Table of longitudinal speed of sound and transverse speed of sound for crystals of space group Im-3m that contain ruthenium

For 6 crystals of space group Im-3m that contain ruthenium, we calculated the longitudinal speed of sound and transverse speed of sound with PBEsol in the unnamed plane-wave code, and the results are gathered in the table below.

```
crystal   longitudinal speed of sound (km/s)  transverse speed of sound (km/s)
Sc4AlRu3                               5.837                              3.08
Al4NiRu3                               6.871                              3.85
Al4RhRu3                               6.760                              3.76
Al4Ni3Ru                               6.644                              3.46
Sc4Al3Ru                               6.549                              3.76
Al4Rh3Ru                               6.801                              3.87
```

The longitudinal speed of sound ranges from 5.837 km/s for Sc4AlRu3 up to 6.871 km/s for Al4NiRu3. There is a general tendency for the longitudinal speed of sound to be higher in crystals whose transverse speed of sound is higher. Compare Sc4Al3Ru with Al4Ni3Ru. Although the transverse speed of sound of Sc4Al3Ru (3.76 km/s) is higher than that of Al4Ni3Ru (3.46 km/s), the longitudinal speed of sound of Sc4Al3Ru (6.549 km/s) is lower than that of Al4Ni3Ru (6.644 km/s).